### Crystals that contain gold: transverse speed of sound and volume per atom

The table below lists the transverse speed of sound and volume per atom of 19 crystals that contain gold, all calculated with PET-OMat-S in UPET.

| crystal | transverse speed of sound (km/s) | volume per atom (Å³) |
|---|---|---|
| CoAuSn2 (P-3m1) | 1.901 | 19.9 |
| CuAuPd4Sn2 (Pmmm) | 1.769 | 16.6 |
| Cu6Au (R-3m) | 1.938 | 13.0 |
| InAuSb2 (R3m) | 0.980 | 32.9 |
| In2NiAu (P2/m) | 1.708 | 20.3 |
| Au2As2P (C2/m) | 1.579 | 22.1 |
| Ni3Au (R-3m) | 2.214 | 12.9 |
| AuPd5Sn6 (P-3m1) | 1.484 | 21.2 |
| LaAlAu3Si (P2/m) | 1.870 | 19.9 |
| In3Au12Sb (Fmm2) | 0.918 | 19.1 |
| CuAgAu2Sn2 (Immm) | 1.436 | 19.8 |
| Y3Au3Se5S (R3) | 1.311 | 27.4 |
| AgAuPt (C2/c) | 1.447 | 17.0 |
| Au5Pd3Sn8 (P-3m1) | 1.248 | 22.6 |
| NiAuSn (I4/mmm) | 1.534 | 17.9 |
| ZrInCoAu (P4mm) | 1.321 | 18.3 |
| FeCuAuPt (Pmm2) | 1.928 | 14.5 |
| NaAuCl2 (P4/mmm) | 0.936 | 22.3 |
| LiAuI2 (R3m) | 1.056 | 34.0 |

As a rule of thumb for this table, the transverse speed of sound is lower in crystals whose volume per atom is larger. Not every pair fits. Au2As2P has a volume per atom of 22.1 Å³ and In3Au12Sb one of 19.1 Å³, so the volume per atom of Au2As2P is larger, but the transverse speed of sound of Au2As2P is higher: 1.579 km/s, compared with 0.918 km/s for In3Au12Sb. With volumes per atom of 22.1 Å³ and 22.3 Å³, Au2As2P and NaAuCl2 are nearly alike in this respect, yet the transverse speed of sound of Au2As2P is 1.579 km/s and that of NaAuCl2 is 0.936 km/s.